### Crystals that contain oxygen: electronic permittivity, minimum direct gap and static permittivity

Calculated values of the electronic permittivity, minimum direct gap and static permittivity follow for 13 crystals that contain oxygen. The method is PBEsol, and the program is the unnamed code.

```
crystal             electronic relative permittivity  minimum direct gap (eV)  static relative permittivity
LiNbO2 (P6_3/mmc)                              8.546                    1.664                         14.87
TiO2 (Pbcn)                                    7.440                    2.721                         67.61
ScVO4 (I4_1/a)                                 6.139                    2.396                         23.13
Zr3TiO8 (I-42m)                                5.782                    3.518                         42.60
CeO2 (I4_1/amd)                                5.698                    1.760                         21.49
Ba3TiSn2O9 (P-3m1)                             5.160                    2.956                         31.64
MgTiO3 (R3c)                                   5.146                    3.652                         23.64
LaGaO3 (R-3c)                                  5.103                    3.844                         34.34
CaPbO3 (R-3)                                   4.931                    1.814                         13.16
LaVO4 (I4_1/amd)                               4.250                    3.076                         12.45
ScAlO3 (R3c)                                   4.229                    4.863                         15.50
SiO2 (P3_221)                                  2.496                    6.013                          4.70
Na4SeSO8 (F222)                                2.394                    3.810                          6.39
```

Crystals with a larger minimum direct gap mostly have a lower electronic permittivity. An exception: Zr3TiO8, with a larger minimum direct gap than CaPbO3 (3.518 eV against 1.814 eV), has an electronic permittivity of 5.782, which is higher than the 4.931 of CaPbO3. With minimum direct gap values of 3.844 eV and 3.810 eV, LaGaO3 and Na4SeSO8 are nearly alike in this respect, yet their electronic permittivity is 5.103 and 2.394, respectively.